Each of the 17 hydrogen interstitials in crystals that contain oxygen in this table has its maximum shift of a host atom and defect formation energy given, calculated with MACE-MPA-0 in MACE 0.3.16.

```
crystal    crystal structure                                                                   defect  max. shift of a host atom (Å)  defect formation energy (eV)
BaSrTi2O6             P4/mmm                                         H interstitial, cell of 31 atoms                           0.68                           2.2
ZnO                      R3m                                         H interstitial, cell of 33 atoms                           0.66                           0.8
Li6ZnO4             P4_2/nmc                                         H interstitial, cell of 45 atoms                           0.57                           0.3
LiLa4AuO8               Cmmm                                         H interstitial, cell of 29 atoms                           0.33                           0.0
Si2GeSnO8               Imm2                                         H interstitial, cell of 37 atoms                           0.27                           0.5
ZrO2                  P2_1/c                                         H interstitial, cell of 25 atoms                           0.27                           0.3
SiSn3O8                  R-3                                         H interstitial, cell of 25 atoms                           0.22                           0.0
GaInO3                   R32                                         H interstitial, cell of 41 atoms                           0.22                           0.3
TiIrO4                  Cmmm                                         H interstitial, cell of 25 atoms                           0.22                          -0.8
K2TaNbO6              P4/mmm                                         H interstitial, cell of 41 atoms                           0.21                           2.4
Al2GaInO6                 Cm                                         H interstitial, cell of 31 atoms                           0.21                           0.1
CaO                   I4/mmm  H interstitial, +3% biaxial strain in the (001) plane, cell of 33 atoms                           0.20                           0.8
Ga2O3                   R-3c                                         H interstitial, cell of 41 atoms                           0.19                           0.4
Si2N2O                Cmc2_1                                         H interstitial, cell of 41 atoms                           0.17                           2.5
Sc2AlInO6                 R3                                         H interstitial, cell of 41 atoms                           0.16                           0.2
NbO                    Pm-3m                                         H interstitial, cell of 25 atoms                           0.10                           0.2
SiO2                      C2                                         H interstitial, cell of 25 atoms                           0.02                           2.2
```

Sorting by maximum shift of a host atom does not bring the defect formation energy into any clear order. The maximum shift of a host atom ranges from 0.02 Å for the H interstitial in SiO2 up to 0.68 Å for the H interstitial in BaSrTi2O6.

Defect energies refer to neutral defects, with atoms exchanged against the pure elements.